The table below lists the maximum shift of a host atom and gap between filled and empty levels of 12 tellurium vacancies, calculated with PBE+D3(BJ) in VASP.

| crystal | crystal structure | defect | max. shift of a host atom (Å) | gap between filled and empty levels (eV) |
|---|---|---|---|---|
| Bi2SbTe3 | P3m1 | Te vacancy (site 4 of 6), cell of 35 atoms | 0.28 | 0.000 |
| Te | P3_221 | Te vacancy, cell of 26 atoms | 0.23 | 0.000 |
| Sb4Te5Se | C2/m | Te vacancy (site 3 of 3), cell of 29 atoms | 0.27 | 0.000 |
| WMoTe2S2 | P-6m2 | Te vacancy, cell of 23 atoms | 0.13 | 0.000 |
| ScSb3Te6 | R3m | Te vacancy (site 3 of 6), cell of 29 atoms | 0.32 | 0.000 |
| WMoTeS3 | P3m1 | Te vacancy, cell of 23 atoms | 0.09 | 0.097 |
| Bi4Te3 | R-3m | Te vacancy (3-fold site), cell of 27 atoms | 0.22 | 0.123 |
| Sb6Te8Se | Cm | Te vacancy (site 4 of 5), cell of 29 atoms | 0.27 | 0.125 |
| Sb2TeSe2 | R3m | Te vacancy, +3% biaxial strain in the (0001) plane, cell of 34 atoms | 0.17 | 0.169 |
| ScSb3Te4Se2 | R3m | Te vacancy (site 3 of 4), cell of 29 atoms | 0.39 | 0.190 |
| BiSbTe3 | R3m | Te vacancy (next to 3 Sb), cell of 34 atoms | 0.13 | 0.244 |
| Sb4Te3Se3 | P2/m | Te vacancy (3-fold site), cell of 29 atoms | 0.43 | 0.249 |

Within this set, the maximum shift of a host atom does not follow the gap between filled and empty levels in any clear way. Of the crystals in the table, 8 contain antimony. Their mean maximum shift of a host atom is 0.28 Å, against 0.17 Å for the others.